## Computed band gap and volume per atom for a set of crystals that contain calcium

The following table gathers calculated values of the band gap and volume per atom for 9 crystals that contain calcium. All of them come from PBEsol calculations carried out in VASP 6.6.1.

| crystal | band gap (eV) | volume per atom (Å³) |
|---|---|---|
| SrCaTe2 (R-3m) | 1.43 | 33.655 |
| SrCaBi (Imm2) | 0.00 | 35.087 |
| CaBe3O4 (P-62c) | 3.81 | 9.755 |
| CaTa2O6 (P4_2/mnm) | 2.64 | 12.551 |
| Ca3FeN3 (P6_3/m) | 0.00 | 15.406 |
| CaMnPb (P4/nmm) | 0.00 | 24.846 |
| Ca3AuN (Pm-3m) | 0.00 | 21.724 |
| CaSi2 (rutile) | 0.00 | 30.059 |
| Ca3ZrSn2O9 (Cmmm) | 2.68 | 13.331 |

There is a general tendency for the volume per atom to be smaller where the band gap is larger. The tendency breaks down for SrCaTe2 and Ca3FeN3: SrCaTe2 has the larger band gap of the two (1.43 eV against 0.00 eV), yet its volume per atom (33.655 Å³) is larger than that of Ca3FeN3 (15.406 Å³).

It is well known that PBEsol usually underestimates band gaps compared with measurement.